### Table of distance to the site's neighbours and change in volume per atom for point defects in crystals that contain tin

Below are the distance to the site's neighbours and change in volume per atom of 7 point defects in crystals that contain tin. The values come from optPBE-vdW calculations done in VASP 6.6.1, not from measurement.

| crystal | crystal structure | defect | mean distance to neighbours (Å) | change in volume (%) |
|---|---|---|---|---|
| SnO2 | P4_2/mnm | Y-doped, cell of 24 atoms | 2.2301 | 3.417 |
| Cu2ZnSnSe4 | I-42m | 12.5% Ge | 2.5208 | 0.029 |
| SnSe2 | CdI2 type | Mg-doped, cell of 27 atoms | 2.7615 | -5.282 |
| SnSb4Se7 | P-3m1 | As-doped, cell of 48 atoms | 2.9542 | -0.877 |
| Sn2Sb2Te4S | P-3m1 | Se-doped, cell of 36 atoms | 3.1088 | -0.687 |
| Y3SnC | Pm-3m | Cd-doped, cell of 40 atoms | 3.4514 | 0.209 |
| Ba5Ga5Sn | P-6m2 | Pb-doped, cell of 44 atoms | 3.5680 | 0.198 |

Sorting by the distance to the site's neighbours does not put the change in volume per atom in any recognisable order here.